We used GPAW with r2SCAN to calculate the formation energy and mean nearest-neighbour distance of 16 crystals that contain germanium, and the table summarizes what came out. The column of mean atomic masses is derived from the formulas, not from the calculations.

\begin{tabular}{lrrr}
\hline
crystal & formation energy (eV/atom) & mean nearest-neighbour distance (Å) & mean atomic mass (u) \\
\hline
Ge2B13 (R-3m) & 0.3450 & 1.7993 & 19 \\
VGe2B (P3m1) & 0.3323 & 2.2001 & 52 \\
Si3Ge3SnC (R3m) & 0.2946 & 2.1934 & 54 \\
GeSn3Pb4 (P-43m) & 0.1422 & 2.8292 & 157 \\
Ge5Sn3 (Pm) & 0.0994 & 2.5601 & 90 \\
SiGe4Sn (P3m1) & 0.0613 & 2.4635 & 73 \\
Si5Ge3 (P-43m) & 0.0182 & 2.3822 & 45 \\
Au2GeSe3 (Imm2) & -0.0466 & 2.4613 & 117 \\
GeSe (rock salt) & -0.1447 & 2.8036 & 76 \\
TiWSi2Ge2 (C2) & -0.2199 & 2.5344 & 72 \\
Nb6GaGe (Pm-3) & -0.2884 & 2.6213 & 87 \\
ZrTiSi2Ge2 (P2) & -0.4637 & 2.6102 & 57 \\
HfPtGe2 (Pmn2\_1) & -0.5227 & 2.6241 & 130 \\
Zr4Co7Ge6 (Im-3m) & -0.5510 & 2.5015 & 71 \\
ScAuGe (P6\_3mc) & -0.8046 & 2.6796 & 105 \\
SiGeO4 (P312) & -2.2825 & 1.6487 & 27 \\
\hline
\end{tabular}

The mean nearest-neighbour distance and the mean atomic mass broadly rise together: a larger mean nearest-neighbour distance usually comes with a higher mean atomic mass. A counterexample is ZrTiSi2Ge2, whose mean nearest-neighbour distance (2.6102 Å) is larger than that of Au2GeSe3 (2.4613 Å) but whose mean atomic mass (57 u) is lower than the value for Au2GeSe3 (117 u). Of all the crystals listed, GeSn3Pb4 has the largest mean nearest-neighbour distance (2.8292 Å) and SiGeO4 the smallest (1.6487 Å).